### Shear modulus, density and Debye temperature of crystals that contain sulfur

The following 21 crystals that contain sulfur are listed with their shear modulus, density and Debye temperature, as calculated in the unnamed plane-wave code with LDA.

| crystal | structure | shear modulus (GPa) | density (g/cm³) | elastic Debye temperature (K) |
|---|---|---|---|---|
| BiPS4 | I-4 | 9.1 | 4.5 | 168.7 |
| Ba4Se3S5 | P1 | 12.9 | 4.6 | 183.9 |
| Cd6TeSe3S2 | P3m1 | 15.6 | 5.7 | 186.1 |
| Y2Te2S | P-6m2 | 16.6 | 4.8 | 195.7 |
| Li3PSe3S | Cm | 10.1 | 3.2 | 216.4 |
| Mg2HgSeS2 | Cm | 16.8 | 4.6 | 224.1 |
| Sn2Pb2Se3S | I4/mmm | 33.0 | 7.3 | 237.0 |
| InPS4 | I-4 | 14.3 | 3.4 | 242.2 |
| Zn2HgSeS2 | Cm | 27.4 | 6.2 | 254.3 |
| InMo3S3 | P6_3/m | 27.6 | 6.4 | 259.7 |
| Sn2SeS3 | R-3m | 27.0 | 4.9 | 271.1 |
| Zn5CdS5O | P3m1 | 21.3 | 4.7 | 272.3 |
| Li3PSeS3 | Cm | 12.2 | 2.5 | 278.4 |
| Zn6TeSe3S2 | P3m1 | 30.9 | 5.3 | 289.2 |
| Zn5CdS6 | P3m1 | 32.1 | 4.5 | 331.4 |
| YNbSiGeS8 | I-4m2 | 35.7 | 3.6 | 383.0 |
| MnZn3S4 | Pm-3m | 52.4 | 5.2 | 425.9 |
| Mn3ZnS4 | Pm-3m | 50.5 | 5.2 | 426.1 |
| MnZnS2 | P4/mmm | 52.3 | 5.1 | 428.8 |
| GeS | rock salt | 56.8 | 4.7 | 432.2 |
| FeRuS4 | P2/m | 129.2 | 5.7 | 652.4 |

FeRuS4 has the highest shear modulus in the table (129.2 GPa), BiPS4 the lowest (9.1 GPa). As a tendency, Debye temperature is higher in crystals whose shear modulus is higher. Against the tendency: shear modulus 33.0 GPa for Sn2Pb2Se3S and 12.2 GPa for Li3PSeS3, Debye temperature 237.0 K and 278.4 K. The Debye temperature of Sn2Pb2Se3S is thus lower despite its higher shear modulus.

LDA usually gives volumes slightly smaller than measured, and so densities slightly too high.